Calculations with PET-OMat-S in UPET 0.3.1 give the mean nearest-neighbour distance and surface energy of the 16 films that contain tantalum shown in the table.

| crystal | crystal structure | film | mean nearest-neighbour distance (Å) | surface energy (J/m²) |
|---|---|---|---|---|
| TaVP2(010) | Imm2 | 4.9 Å | 2.38 | 2.55 |
| HfTa2Si4Ge2(001) | C222 | 6.7 Å | 2.65 | 2.07 |
| TaWMoP3(11-20) | P3m1 | 9.7 Å | 2.44 | 2.28 |
| Ta2AsP(11-20) | P-6m2 | 5.0 Å | 2.53 | 1.84 |
| Ta3Si2Ge4(001) | C2 | 20.0 Å | 2.63 | 1.72 |
| TiTaO4(110) | I4_1md | 9.5 Å | 1.93 | 0.88 |
| HfTaN2(11-20) | P-6m2 | 9.1 Å | 2.14 | 2.06 |
| Ta2N(10-10) | CdI2 type | 13.4 Å | 2.15 | 2.69 |
| Ta2VC3(001) | Immm | 9.2 Å | 2.14 | 2.95 |
| Ta2Ni3(100) | P4/nmm | 6.3 Å | 2.50 | 2.81 |
| TiTa3NbC5(010) | Imm2 | 6.7 Å | 2.17 | 1.31 |
| TiTaRu2(110) | Heusler | 4.4 Å | 2.57 | 2.14 |
| TaN(10-10) | NiAs type | 5.1 Å | 2.14 | 1.68 |
| Ta2AlC(11-20) | R-3m | 9.2 Å | 2.30 | 2.45 |
| TaTe4(110) | P4/mcc | 13.8 Å | 2.86 | 0.14 |
| TaAl(010) | Cmmm | 10.5 Å | 2.80 | 1.88 |

Of the crystals listed, TaTe4(110) has the largest mean nearest-neighbour distance (2.86 Å) and TiTaO4(110) the smallest mean nearest-neighbour distance (1.93 Å). The table shows no clear relation between mean nearest-neighbour distance and surface energy. The mean nearest-neighbour distance of Ta2VC3(001) (2.14 Å) is close to that of TiTa3NbC5(010) (2.17 Å), while the surface energy is 2.95 J/m² and 1.31 J/m² respectively.